The change in volume per atom and substitution energy in the following table are calculated values. They were obtained with PET-OMat-S in UPET 0.3.1 for 13 point defects in crystals that contain aluminium.

```
crystal,crystal structure,defect,change in volume (%),substitution energy (eV)
GaAlSb2,P-4m2,"Se-doped, cell of 32 atoms",-0.665,-0.52
Al6CoRh,P-6m2,"Si-doped, cell of 32 atoms",-0.418,0.61
TiV3Al2C2,P3m1,"Ge-doped, cell of 32 atoms",-0.284,-0.04
AlAgTe2,I-42d,"Zn-doped, cell of 32 atoms",-0.274,0.21
Al3NiPt,Cm,"Zn-doped, −0.5% biaxial strain in the (11-20) plane, cell of 30 atoms",0.031,0.83
AlGaSbP,R3m,"Ge-doped, cell of 28 atoms",0.176,0.62
VMn2Al,Heusler,"Zn-doped, cell of 32 atoms",0.177,1.16
AlGa2As3,Imm2,"Ge-doped, cell of 30 atoms",0.460,0.97
Al4C3,R-3m,"In-doped, cell of 63 atoms",1.127,2.24
LaAl2Ge2,P-3m1,"Sb-doped, cell of 30 atoms",1.767,0.39
Al,P6_3/mmc,"Pb-doped, cell of 36 atoms",3.604,1.51
Al7Cu,P2/m,"Pb-doped, cell of 32 atoms",3.803,1.59
MgAlGaO4,Imma,"Sb-doped, cell of 28 atoms",5.105,6.75
```

The change in volume per atom ranges from -0.665 % for Se-doped GaAlSb2 to 5.105 % for Sb-doped MgAlGaO4. As a tendency, a crystal with a larger change in volume per atom also has a higher substitution energy. Not every pair fits. Take Sb-doped LaAl2Ge2 (change in volume per atom 1.767 %, substitution energy 0.39 eV) and Zn-doped Al3NiPt (change in volume per atom 0.031 %, substitution energy 0.83 eV): Sb-doped LaAl2Ge2 has the larger change in volume per atom, yet its substitution energy is lower.

The defects are neutral, and their energies are given for atoms exchanged with the pure elements.